Films that contain selenium and their computed electron affinity, band gap and ionisation energy

Here is what I got for 8 films that contain selenium. The table lists their electron affinity, band gap and ionisation energy, all calculated with r2SCAN+rVV10 in VASP. The structures were relaxed beforehand with r2SCAN, not with the method used for these values.

| crystal | crystal structure | film | electron affinity (eV) | band gap (eV) | ionisation energy (eV) |
|---|---|---|---|---|---|
| Ca3SeS2(11-20) | P-6m2 | 6.0 Å | 2.410 | 2.1 | 4.56 |
| Bi2SeO2(101) | I4/mmm | 11.1 Å | 3.049 | 1.8 | 4.81 |
| Sn4PbSe5(100) | I4/mmm | 4.2 Å | 3.539 | 1.4 | 4.92 |
| PbSe(110) | rock salt | 13.2 Å | 3.635 | 1.2 | 4.81 |
| GeSnSeS(11-20) | R3m | 4.0 Å | 3.713 | 1.3 | 5.04 |
| CdSe(110) | zinc blende | 4.3 Å | 3.750 | 2.2 | 5.99 |
| Hg2TeSe(11-20) | R3m | 9.1 Å | 4.451 | 0.9 | 5.32 |
| HgSe(110) | zinc blende | 8.7 Å | 4.737 | 0.8 | 5.55 |

Of all the entries, CdSe(110) comes out with the highest ionisation energy (5.99 eV), while the lowest ionisation energy belongs to Ca3SeS2(11-20) (4.56 eV). As a rough trend, the entries with a larger electron affinity also have a higher ionisation energy. One case that doesn't fit is PbSe(110) compared with Sn4PbSe5(100). The electron affinity of PbSe(110) is 3.635 eV and that of Sn4PbSe5(100) is 3.539 eV, but the ionisation energy of PbSe(110) (4.81 eV) is lower than the 4.92 eV of Sn4PbSe5(100).